In the table below, 6 point defects in crystals that contain oxygen are listed together with their gap between filled and empty levels and pair interaction energy, which were calculated with HSE06 using the unnamed plane-wave code.

```
crystal   crystal structure                                      defect  gap between filled and empty levels (eV)  pair interaction energy, negative for attraction (eV)
Ca2Ta2O7              Fd-3m     far pair of S dopants, cell of 44 atoms                                     2.348                                                   0.45
GaAgO2                 R-3m  close pair of Al dopants, cell of 52 atoms                                     2.161                                                  −0.01
BeO                wurtzite   close pair of P dopants, cell of 32 atoms                                     3.942                                                  −4.80
Si2N2O               Cmc2_1    far pair of Nb dopants, cell of 40 atoms                                     1.883                                                  −0.42
LuVO4                I4_1/a  close pair of Se dopants, cell of 24 atoms                                     2.535                                                  −2.58
LiC2O2                 C2/m     far pair of P dopants, cell of 50 atoms                                     2.792                                                  −2.61
```

A larger gap between filled and empty levels tends to go with a lower pair interaction energy in this table. An exception is found in Ca2Ta2O7 (far pair of S dopants) and Si2N2O (far pair of Nb dopants): Ca2Ta2O7 (far pair of S dopants) has the larger gap between filled and empty levels of the two (2.348 eV against 1.883 eV), yet its pair interaction energy is higher than that of Si2N2O (far pair of Nb dopants) (0.45 eV against −0.42 eV). The gap between filled and empty levels ranges from 1.883 eV for Si2N2O (far pair of Nb dopants) to 3.942 eV for BeO (close pair of P dopants).